## Change in volume per atom and distance to the site's neighbours of point defects in crystals that contain mercury

In the table that follows, each of 16 point defects in crystals that contain mercury is listed with its change in volume per atom and distance to the site's neighbours, as calculated in the unnamed plane-wave code with PBE.

```
crystal        crystal structure                                                              defect  change in volume (%)  mean distance to neighbours (Å)
Cd3Hg3Te2SeS3               P31m                                          Au-doped, cell of 36 atoms                -1.042                           2.6327
CdHg5S6                       Pm                                                              10% Al                -0.982                           2.3312
Cu2HgSnSe4                 I-42m                                                              25% Mn                 3.131                           2.5222
Hg3S2Cl2                   I2_13                                                              25% Se                -0.048                           2.8097
Zn3Hg3Te2Se3S               P31m                                           B-doped, cell of 36 atoms                -1.361                           2.2222
CdHgS2                        Cm                                          Cu-doped, cell of 36 atoms                -2.169                           2.3355
Cd2Hg3Te3Se2                  Cm                                          Sb-doped, cell of 30 atoms                 0.991                           2.7791
Hg2TeS                     P-4m2                   12.5% Br, −0.5% biaxial strain in the (001) plane                 2.017                           3.1220
MgHgS2                     P-4m2                                          Au-doped, cell of 32 atoms                -0.870                           2.5063
MgZn3Hg2S6                    Cm                                          Cu-doped, cell of 24 atoms                -1.005                           2.3059
Zn4Hg4SeS7                  P3m1                                                            14.3% Bi                 4.423                           2.9383
HgS                       P3_221                                          Sb-doped, cell of 24 atoms                 2.211                           2.6875
Cu2HgSnS4                  I-42m                                          Bi-doped, cell of 32 atoms                 1.437                           2.6692
MnHgSe2                       Cm                                          Cu-doped, cell of 32 atoms                -1.504                           2.4641
Al2HgS4                    P-42m                                                            6.25% Cl                 3.755                           2.6474
LaHg2                     P6/mmm  Ca-doped, −3% biaxial strain in the (0001) plane, cell of 36 atoms                 0.084                           3.4840
```

The change in volume per atom ranges from -2.169 % for Cu-doped CdHgS2 up to 4.423 % for Zn4Hg4SeS7 with 14.3% Bi. As a rule, though not without exceptions, a larger distance to the site's neighbours goes together with a larger change in volume per atom in this table. Hg3S2Cl2 with 25% Se and Cu2HgSnSe4 with 25% Mn go against this tendency. Hg3S2Cl2 with 25% Se has the larger distance to the site's neighbours (2.8097 Å against 2.5222 Å), yet its change in volume per atom is smaller: -0.048 % against 3.131 %. For the 4 crystals that contain cadmium, the change in volume per atom averages -0.800 %, whereas the remaining crystals have a mean of 1.022 %. Compare Cu2HgSnSe4 with 25% Mn and Au-doped MgHgS2. Their distance to the site's neighbours is almost equal (2.5222 Å and 2.5063 Å), while the change in volume per atom is 3.131 % for the first and -0.870 % for the second.